The table below lists the change in volume per atom, distance to the site's neighbours and substitution energy of 11 point defects in crystals that contain antimony, all calculated with PBEsol in VASP 6.6.1.

| crystal | crystal structure | defect | change in volume (%) | mean distance to neighbours (Å) | substitution energy (eV) |
|---|---|---|---|---|---|
| Ga2SbP | P3m1 | Si-doped, cell of 36 atoms | 0.1 | 2.43 | 1.26 |
| Mn2CoNiSb2 | R3m | Bi-doped, cell of 24 atoms | 1.1 | 2.56 | 0.98 |
| Al4SbP3 | P-43m | Sn-doped, cell of 32 atoms | 0.1 | 2.57 | 1.58 |
| Al3Ga3Sb2P4 | Pmm2 | Sn-doped, cell of 24 atoms | -0.3 | 2.60 | 0.62 |
| Al3Sb2As | P3m1 | Sn-doped, cell of 36 atoms | -0.1 | 2.62 | 0.93 |
| Al3Sb2P | Imm2 | Sn-doped, cell of 30 atoms | 2.4 | 2.64 | 1.00 |
| AlInSbP | R3m | Sn-doped, cell of 28 atoms | 1.6 | 2.69 | 0.47 |
| GaIn2Sb2As | Pmn2_1 | Se-doped, cell of 24 atoms | 1.6 | 2.73 | -0.13 |
| CuAuSb2 | P-3m1 | Pt-doped, cell of 36 atoms | 0.6 | 2.76 | -0.90 |
| Sb | R-3m | Sn-doped, +1.5% biaxial strain in the (0001) plane, cell of 32 atoms | 0.3 | 3.11 | 0.04 |
| Na2Mg2SbAs | Pmma | Te-doped, cell of 24 atoms | 0.5 | 3.19 | 0.10 |

Crystals with a larger distance to the site's neighbours mostly have a lower substitution energy, though not in every case. It doesn't hold for Sn-doped Al3Sb2P and Sn-doped Al3Ga3Sb2P4. With 2.64 Å against 2.60 Å, Sn-doped Al3Sb2P has the larger distance to the site's neighbours of the two, yet its substitution energy (1.00 eV) is higher than that of Sn-doped Al3Ga3Sb2P4 (0.62 eV). For the 5 crystals that contain phosphorus, the mean distance to the site's neighbours is 2.59 Å. For all the others it is 2.83 Å.

All defects here are neutral. Their energies assume atoms are exchanged with the pure elements.